# Volume per atom and density of crystals of space group P4/mmm

The table lists the volume per atom and density of 16 crystals of space group P4/mmm, calculated with PET-OMat-S in UPET 0.3.1. Mean atomic masses were determined from the formulas and are not computed results.

\begin{tabular}{lrrr}
\hline
crystal & volume per atom (Å³) & density (g/cm³) & mean atomic mass (u) \\
\hline
TaGa & 16.68 & 12.5 & 125.34 \\
ZnAlPd5Pt & 14.94 & 11.4 & 102.44 \\
Fe2NiRu & 12.38 & 9.1 & 67.86 \\
NiCu & 11.19 & 9.1 & 61.12 \\
HfGeO4 & 10.25 & 8.5 & 52.52 \\
Ba2TiTaO6 & 13.70 & 7.3 & 59.95 \\
KSn2BiO6 & 13.80 & 7.0 & 58.15 \\
Ti2MnCo & 13.09 & 6.6 & 52.40 \\
MnCdO2 & 12.68 & 6.5 & 49.84 \\
Zn3SnSe4 & 21.58 & 6.1 & 78.84 \\
Ba2YNbO6 & 15.70 & 5.8 & 55.25 \\
SrCoO2 & 13.93 & 5.3 & 44.64 \\
TiAl3Ni2 & 13.37 & 5.1 & 41.03 \\
ZnAl6Hg & 17.49 & 5.1 & 53.48 \\
SrLi2CdH6 & 9.86 & 3.7 & 22.00 \\
Al7Si & 16.15 & 2.8 & 27.12 \\
\hline
\end{tabular}

Across the table, density and mean atomic mass tend to increase together: crystals with a higher density mostly have a higher mean atomic mass. Comparing HfGeO4 with Zn3SnSe4 gives a counterexample. The density of HfGeO4 (8.5 g/cm³) exceeds that of Zn3SnSe4 (6.1 g/cm³), while the mean atomic mass of HfGeO4 (52.52 u) is lower than that of Zn3SnSe4 (78.84 u). Density equals the mean atomic mass divided by the volume per atom. For Zn3SnSe4 the heavier atoms are more than offset by the larger volume per atom, 21.58 Å³ against 10.25 Å³ for HfGeO4, so Zn3SnSe4 is the less dense of the two.